Volume per atom, band gap and formation energy of crystals of space group P4/mmm that contain oxygen

Using SIESTA at the PW91 level, we calculated the volume per atom, band gap and formation energy of 7 crystals of space group P4/mmm that contain oxygen. The values are listed below.

```
crystal    volume per atom (Å³)  band gap (eV)  formation energy (eV/atom)
SrCaTi2O6                 11.96            1.8                     -3.3146
LiInO                     14.04            0.0                     -1.2267
Sr2NbSnO6                 14.16            0.0                     -2.5934
BaHfAl2O6                 10.76            2.0                     -2.9487
SrCaPb2O6                 15.96            0.0                     -1.5271
CaZrAl2O6                 10.02            1.7                     -3.1592
ZrAl2PbO6                 10.49            1.9                     -2.7087
```

LiInO has the highest formation energy in the table, at -1.2267 eV/atom, whereas the lowest formation energy belongs to SrCaTi2O6, at -3.3146 eV/atom. If the crystals are compared in pairs, the one with the larger band gap usually has the lower formation energy. The trend does not hold everywhere. Compare BaHfAl2O6 and SrCaTi2O6, with a band gap of 2.0 eV and 1.8 eV respectively. Although BaHfAl2O6 has the larger band gap, its formation energy of -2.9487 eV/atom is higher than the -3.3146 eV/atom found for SrCaTi2O6. Of the crystals in the table, 3 contain aluminium. Their mean formation energy is -2.9389 eV/atom, whereas that of the rest is -2.1654 eV/atom.